## Computed minimum optical phonon frequency and phonon-limited resistivity at 300 K for crystals that contain platinum

The table lists 20 crystals that contain platinum with their minimum optical phonon frequency and phonon-limited resistivity at 300 K. All values were calculated with PBEsol in the unnamed plane-wave code.

```
crystal            min. optical phonon at Γ (cm⁻¹)  resistivity from phonons at 300 K (μΩ cm)
CuPtMo6 (Pm-3)                               115.2                                         36
LaGa3Pt (I4mm)                                64.8                                         28
AlAgPtRu (F-43m)                             137.3                                         24
Pt7Sn (Fm-3m)                                 65.1                                         23
AgPtMo2 (Pmm2)                                89.2                                         22
PtSnSb (Pmn2_1)                               73.0                                         20
NiPtMo2 (Pmm2)                               113.4                                         20
ZrPtRuSi2 (I-4m2)                            110.0                                         20
SrGa3Pt (I4mm)                                71.9                                         19
NiPtSi2 (Pmc2_1)                              79.2                                         16
AlPt7 (Fm-3m)                                 49.3                                         14
Cu2PtRh (P4mm)                               114.4                                         14
PtWMo2 (P4/mmm)                              126.9                                         13
PtIrW2 (Pmm2)                                105.2                                         12
Al2NiPt (Heusler)                            120.8                                         10
AlCu2Pt (I-4m2)                              111.7                                          7
ZnPt (WC type)                               120.7                                          6
Ag5Pt3 (R-3m)                                 79.7                                          5
Cu2AgPt (I-4m2)                              134.5                                          3
Au2Pt (Immm)                                  86.3                                          3
```

The phonon-limited resistivity at 300 K does not follow the minimum optical phonon frequency in any clear way here. Of the crystals in the table, 4 contain molybdenum. They average 23 μΩ cm in phonon-limited resistivity at 300 K. The remaining crystals average 14 μΩ cm.